## Calculated minimum direct gaps of crystals of two elements

The minimum direct gaps shown here for 7 crystals of two elements come from PBEsol+D3 calculations run in GPAW. Before these calculations, all structures had been relaxed with PBEsol. The mean atomic mass isn't a calculated result. It follows directly from the formula.

```
crystal     structure  mean atomic mass (u)  minimum direct gap (eV)
GaN       zinc blende                 41.87                      1.8
GaN          wurtzite                 41.87                      1.9
MgF2           P6_222                 20.77                      6.5
SiO2           P6_222                 20.03                      5.8
InS              Pnnm                 73.44                      1.5
SiO2         P4_12_12                 20.03                      5.6
Be2C     antifluorite                 10.01                      4.2
```

- Crystals with a higher mean atomic mass tend to have a smaller minimum direct gap.
- MgF2 doesn't follow this tendency: its mean atomic mass is higher than that of Be2C (20.77 u against 10.01 u), yet its minimum direct gap is larger (6.5 eV against 4.2 eV).
- The largest minimum direct gap in the table belongs to MgF2, at 6.5 eV, and the smallest minimum direct gap belongs to InS, at 1.5 eV.